**Ionisation energy, band gap and electron affinity of films that contain oxygen**

This table holds 6 films that contain oxygen. Each row gives the ionisation energy, band gap and electron affinity, calculated with AM05 in SIESTA. All structures are first relaxed with HSE06. Only then do we compute the values.

```json
[
  {"crystal": "LaZnPO(101)", "crystal structure": "P4/nmm", "film": "3.6 Å", "ionisation energy (eV)": 3.83, "band gap (eV)": 1.8, "electron affinity (eV)": 2.0},
  {"crystal": "CaMoO4(101)", "crystal structure": "I4_1/a", "film": "9.5 Å", "ionisation energy (eV)": 5.84, "band gap (eV)": 3.8, "electron affinity (eV)": 2.0},
  {"crystal": "AlAgO2(10-10)", "crystal structure": "P6_3/mmc", "film": "10.0 Å", "ionisation energy (eV)": 5.26, "band gap (eV)": 1.2, "electron affinity (eV)": 4.0},
  {"crystal": "GeO2(10-11)", "crystal structure": "P3_121", "film": "13.8 Å", "ionisation energy (eV)": 7.39, "band gap (eV)": 0.7, "electron affinity (eV)": 6.7},
  {"crystal": "YVO4(101)", "crystal structure": "I4_1/a", "film": "9.1 Å", "ionisation energy (eV)": 5.82, "band gap (eV)": 3.2, "electron affinity (eV)": 2.7},
  {"crystal": "Sr3SiO(001)", "crystal structure": "Pnma", "film": "3.5 Å", "ionisation energy (eV)": 1.32, "band gap (eV)": 0.3, "electron affinity (eV)": 1.0}
]
```

The ionisation energy ranges from 1.32 eV for Sr3SiO(001) to 7.39 eV for GeO2(10-11). The ionisation energy and the electron affinity tend to rise together. A higher ionisation energy usually goes with a larger electron affinity. An exception is CaMoO4(101) against AlAgO2(10-10): CaMoO4(101) has the higher ionisation energy of the two (5.84 eV against 5.26 eV), yet its electron affinity of 2.0 eV is smaller than that of AlAgO2(10-10) (4.0 eV).